The table lists the maximum atomic spin moment, outward shift of the neighbours and maximum shift of a host atom of 10 iron vacancies, calculated with PBEsol in VASP.

| crystal | crystal structure | defect | max. spin moment of an atom (μB) | mean outward shift of neighbours (Å) | max. shift of a host atom (Å) |
|---|---|---|---|---|---|
| Fe3Sn | P6_3/mmc | Fe vacancy, cell of 23 atoms | 2.3 | -0.015 | 0.137 |
| FeSbO3 | R3c | Fe vacancy, cell of 29 atoms | 3.7 | 0.284 | 0.687 |
| FeCo3 | Cu3Au type | Fe vacancy, cell of 31 atoms | 2.6 | -0.052 | 0.052 |
| BiFeO3 | R3c | Fe vacancy, cell of 29 atoms | 3.7 | 0.200 | 0.246 |
| BaFe2As2 | I4/mmm | Fe vacancy, cell of 24 atoms | 0.5 | -0.143 | 0.158 |
| Li3FeN2 | Ibam | Fe vacancy, cell of 23 atoms | 1.4 | 0.151 | 0.414 |
| Fe3Ge | Cu3Au type | Fe vacancy, cell of 31 atoms | 2.2 | -0.034 | 0.053 |
| FeCo6Pt | P4/mmm | Fe vacancy, cell of 31 atoms | 2.5 | -0.035 | 0.048 |
| Fe2B | I4/mcm | Fe vacancy, cell of 23 atoms | 2.0 | -0.035 | 0.149 |
| ZnFe5O8 | F-43m | Fe vacancy (4-fold site), cell of 27 atoms | 3.4 | 0.305 | 0.321 |

Highest value of outward shift of the neighbours: the Fe vacancy in ZnFe5O8, 0.305 Å. Lowest value: the Fe vacancy in BaFe2As2, -0.143 Å. In most cases, a crystal whose maximum shift of a host atom is larger also has a larger outward shift of the neighbours. Compare the Fe vacancy in BaFe2As2 with the Fe vacancy in Fe3Ge: the maximum shift of a host atom is 0.158 Å and 0.053 Å, so the Fe vacancy in BaFe2As2 has the larger maximum shift of a host atom. The outward shift of the neighbours of the Fe vacancy in BaFe2As2 (-0.143 Å) is nevertheless smaller than that of the Fe vacancy in Fe3Ge (-0.034 Å).